Using LDA in Quantum ESPRESSO, we calculated the band gaps of 12 crystals of three elements, and the results are listed below. Before these calculations, the crystal structures were relaxed with PBEsol. The column for mean atomic mass is taken from the formula of each crystal, not from the calculations.

```
crystal                    band gap (eV)  mean atomic mass (u)
LiNbO3 (cubic perovskite)           1.66                 29.57
ScInN2 (P3m1)                       1.49                 46.95
Ga3AlN4 (Cm)                        2.45                 36.52
GaAlSb2 (R3m)                       0.29                 85.06
VAu4O4 (I-42m)                      0.00                100.31
CoNi2Ru (P-6m2)                     0.00                 69.35
SrMgF4 (P4/mmm)                     5.52                 31.32
SnSiO4 (I4_1md)                     2.36                 35.13
K2PtBr6 (P4/mnc)                    1.29                 83.63
ZrVC2 (R-3m)                        0.00                 41.55
ZrGeSb (P4/nmm)                     0.00                 95.20
TaCrN2 (P-6)                        0.00                 65.24
```

On the whole, band gap and mean atomic mass pull in opposite directions here: where the band gap is larger, the mean atomic mass is usually lower. Exceptions exist. For K2PtBr6, the band gap is 1.29 eV and the mean atomic mass 83.63 u, for ZrVC2 they are 0.00 eV and 41.55 u, so the band gap of K2PtBr6 is larger while its mean atomic mass is higher. GaAlSb2 also breaks the pattern relative to TaCrN2. With 0.29 eV, its band gap is larger than the 0.00 eV of TaCrN2, while its mean atomic mass is higher, at 85.06 u compared with 65.24 u.